Here we compare 21 crystals of space group Cm by their longitudinal speed of sound, volume per atom and Young's modulus. All values come from calculations with PET-OMAD-S in UPET.

| crystal | longitudinal speed of sound (km/s) | volume per atom (Å³) | Young's modulus (GPa) |
|---|---|---|---|
| TaSi3C4 | 7.686 | 10.63 | 292.2 |
| YSc3GaInN6 | 7.226 | 11.70 | 242.4 |
| B4Sb2AsP | 6.684 | 14.96 | 218.3 |
| YScIn2N4 | 6.619 | 12.66 | 246.2 |
| V2W2BC3 | 6.528 | 9.32 | 334.3 |
| W3Si5Ge | 6.432 | 13.63 | 389.2 |
| Zr2Hf3C2N3 | 6.394 | 11.90 | 387.8 |
| HfWN2 | 5.863 | 10.84 | 423.9 |
| Al5SbAs3P | 5.571 | 23.46 | 89.5 |
| ZrSi5Ge5C | 5.548 | 20.07 | 85.2 |
| Mg4TeS3 | 5.059 | 24.91 | 40.8 |
| Li2TiCu2S4 | 4.936 | 17.90 | 58.4 |
| Pt3W2Ge | 4.542 | 14.97 | 244.9 |
| Al2InBiP2 | 4.519 | 25.20 | 74.5 |
| MgZn3Hg2S6 | 4.240 | 21.62 | 58.1 |
| GaIn4Sb3P2 | 3.854 | 29.33 | 59.3 |
| ZnCd2Hg2S5 | 3.817 | 23.71 | 51.0 |
| Cd4TeS3 | 3.764 | 26.90 | 42.4 |
| AlGa3Te2S4 | 3.594 | 25.08 | 46.9 |
| MgCd6Te6Se | 3.228 | 33.18 | 35.3 |
| TiSn3Te3SeS4 | 3.176 | 25.92 | 41.9 |

The volume per atom ranges from 9.32 Å³ for V2W2BC3 to 33.18 Å³ for MgCd6Te6Se. In most cases, a crystal with a larger volume per atom shows a lower longitudinal speed of sound.

B4Sb2AsP runs against this tendency: its volume per atom is larger than that of HfWN2 (14.96 Å³ against 10.84 Å³), yet its longitudinal speed of sound is higher (6.684 km/s against 5.863 km/s). On average, the volume per atom is 27.20 Å³ for the 5 crystals that contain tellurium and 16.99 Å³ for the rest.